# Table of maximum atomic spin moment and maximum gap near the Fermi level for point defects in crystals that contain oxygen

The table lists the maximum atomic spin moment and maximum gap near the Fermi level of 7 point defects in crystals that contain oxygen. All values were calculated with r2SCAN+rVV10 in the unnamed plane-wave code. The calculations used structures relaxed earlier with PBEsol.

| crystal | crystal structure | defect | max. spin moment of an atom (μB) | max. gap near the Fermi level (eV) |
|---|---|---|---|---|
| NiSb2O4 | P4_2/mbc | Ni vacancy, cell of 27 atoms | 1.600 | 0.610 |
| Li2CrO4 | Cmcm | O vacancy (2-fold site), cell of 27 atoms | 1.119 | 1.753 |
| LuScSi2O7 | C2 | Si vacancy, cell of 32 atoms | 0.930 | 3.430 |
| LaLuY2O6 | Pm | Y vacancy (4-fold site), cell of 29 atoms | 0.565 | 3.498 |
| Sc2Si2O7 | C2/m | Sc-on-Si antisite, cell of 33 atoms | 0.341 | 4.871 |
| Si2GeSnO8 | C2 | Sb-doped, cell of 48 atoms | 0.206 | 1.935 |
| SiO2 | P6_322 | Al-doped, cell of 36 atoms | 0.139 | 5.763 |

Crystals with a larger maximum atomic spin moment mostly have a smaller maximum gap near the Fermi level. The Y vacancy in LaLuY2O6 does not fit this pattern when set beside Sb-doped Si2GeSnO8. Its maximum atomic spin moment is larger, 0.565 μB against 0.206 μB. Its maximum gap near the Fermi level is larger, 3.498 eV against 1.935 eV. The Ni vacancy in NiSb2O4 has the largest maximum atomic spin moment of the table, 1.600 μB. Al-doped SiO2 has the smallest, 0.139 μB.